Computed volume per atom and density of selected crystals of two elements

The following values of the volume per atom and density refer to 12 crystals of two elements and were obtained from PBEsol+D3 calculations performed with Quantum ESPRESSO 7.5. Unlike the other columns, the mean atomic mass is obtained from the formula alone and not from the calculations.

| crystal | structure | volume per atom (Å³) | density (g/cm³) | mean atomic mass (u) |
|---|---|---|---|---|
| MgS | rock salt | 17.2 | 2.73 | 28.2 |
| TiAl3 | I4/mmm | 15.2 | 3.52 | 32.2 |
| FeO | rock salt | 9.5 | 6.27 | 35.9 |
| TiNi | CsCl type | 12.8 | 6.92 | 53.3 |
| MnNi3 | Cu3Au type | 10.5 | 9.17 | 57.8 |
| TiPd | P4/mmm | 14.7 | 8.73 | 77.1 |
| CuPd | R-3m | 12.7 | 11.09 | 85.0 |
| HfC | rock salt | 12.1 | 13.06 | 95.3 |
| NiPt | P4/mmm | 12.6 | 16.72 | 126.9 |
| PdPt | R-3m | 14.4 | 17.34 | 150.8 |
| AgAu | WC type | 16.4 | 15.40 | 152.4 |
| PtTe | R-3m | 21.6 | 12.41 | 161.3 |

At the upper end of the volume per atom values stands PtTe, with 21.6 Å³. At the lower end stands FeO, with 9.5 Å³. The values of the volume per atom and of the mean atomic mass appear largely unrelated in the present selection. Although the volume per atom of TiNi (12.8 Å³) is close to that of NiPt (12.6 Å³), their mean atomic mass values, 53.3 u and 126.9 u, are distinctly different.